**Calculated transverse speed of sound, longitudinal speed of sound and Young's modulus of crystals of three elements**

In the table below are the transverse speed of sound, longitudinal speed of sound and Young's modulus of 10 crystals of three elements. These values were not taken from elsewhere but calculated by us with PBE+D3(BJ) in GPAW. The mean atomic mass in the table is not a result of the calculations but follows directly from the formula.

```
crystal   structure  transverse speed of sound (km/s)  mean atomic mass (u)  longitudinal speed of sound (km/s)  Young's modulus (GPa)
LaSnPb2      P4/mmm                               1.7                   168                               3.067                  70.38
CaMg2Bi2      P-3m1                               2.1                   101                               3.553                  61.73
In3AsP2       I-4m2                               2.4                    80                               4.497                  77.04
NaAgSe       P4/nmm                               1.8                    70                               3.512                  49.28
CaMg2Sb2      P-3m1                               2.7                    66                               4.543                  71.33
Mg2AsBr         R3m                               1.9                    51                               3.796                  27.92
Al3As2P        P3m1                               3.6                    44                               6.385                 107.72
Al3AsP2       I-4m2                               4.0                    36                               7.070                 113.56
Al3AsP2        P3m1                               4.0                    36                               7.070                 113.65
LiBeP        P4/nmm                               4.9                    16                               8.103                 122.44
```

The highest longitudinal speed of sound in the table belongs to LiBeP (8.103 km/s), and the lowest to LaSnPb2 (3.067 km/s). As the transverse speed of sound becomes higher, the longitudinal speed of sound generally becomes higher as well, though a few crystals may depart from this pattern. Against this trend, CaMg2Bi2 combines a higher transverse speed of sound than Mg2AsBr (2.1 km/s versus 1.9 km/s) with a longitudinal speed of sound that is lower (3.553 km/s versus 3.796 km/s). If we group together the 5 crystals that contain phosphorus, their mean longitudinal speed of sound comes to 6.625 km/s, while the other crystals average 3.694 km/s.